Computed band gaps for crystals that contain silicon

We calculated the band gaps of 18 crystals that contain silicon. The method was HSE06, and the runs were done in VASP 6.6.1. One point on the geometry. The structures come from an earlier relaxation with PBEsol. The mean atomic mass needs no calculation of this kind. You can read it off the formula.

```
crystal                band gap (eV)  mean atomic mass (u)
Zr2SiPb (Pmn2_1)                 0.0                104.43
ZrHfSiGeS2 (Pmm2)                0.0                 72.42
Au2HgSiTeSe3 (Cm)                0.4                123.39
Si4GeC3 (P6_3mc)                 0.6                 27.63
Si7GeSn4 (Pm)                    0.8                 62.01
HfPdSi (half-Heusler)            1.0                104.33
SiGe2 (Imm2)                     1.1                 57.78
Si4Ge (R-3m)                     1.1                 36.99
SiSnC2 (P6_3mc)                  1.9                 42.70
Zn3SiGe2C3S3 (P31m)              2.4                 41.81
Ti3SiO8 (P2/m)                   3.1                 24.97
SiGeSn2O8 (P2/m)                 3.3                 38.84
ZnAl6SiN8 (Pm)                   4.2                 22.96
Hf3SiO8 (C2/m)                   4.4                 57.63
SiGeO4 (I-4m2)                   5.3                 27.45
CsAlSiO4 (P1)                    5.7                 36.00
ZrHfSiGeO8 (I-4)                 6.2                 41.54
SiO2 (P6_3/mmc)                  7.2                 20.03
```

Now compare the mean atomic mass with the band gap. Crystals whose mean atomic mass is higher mostly have a smaller band gap. This is a tendency, not a strict rule. Compare Hf3SiO8 with Si4GeC3. The mean atomic mass is 57.63 u for Hf3SiO8 and 27.63 u for Si4GeC3. The band gap is 4.4 eV for Hf3SiO8 and 0.6 eV for Si4GeC3. So here the trend breaks, since the band gap of Hf3SiO8 is larger. Compare Zn3SiGe2C3S3 and ZrHfSiGeO8. Their mean atomic mass is nearly the same, 41.81 u and 41.54 u. Their band gap is clearly different, 2.4 eV and 6.2 eV. Look at the 7 crystals that contain oxygen. On average their band gap is 5.0 eV. For the rest it is 1.2 eV.